We ran rVV10 calculations in Quantum ESPRESSO 7.5 for 7 sheets that contain germanium. The table shows the resulting mean nearest-neighbour distance and band gap.

```
crystal              form  mean nearest-neighbour distance (Å)  band gap (eV)
GeBi2Te3Se   single layer                                3.016          0.588
GeSb2Te4     single layer                                3.018          0.291
GeBi2Te4         2 layers                                3.086          0.585
GeSb2Te2Se2  single layer                                2.910          0.360
GeBi2Te2Se2  single layer                                2.958          0.274
Sc2GeTe2Se2  single layer                                2.766          0.000
Ge3SnI8          3 layers                                3.070          1.727
```

The mean nearest-neighbour distance tends to follow the band gap. Higher values of one mostly come with higher values of the other. GeBi2Te3Se and GeSb2Te4 go against this tendency. GeBi2Te3Se has the larger band gap (0.588 eV against 0.291 eV), but its mean nearest-neighbour distance is smaller (3.016 Å against 3.018 Å).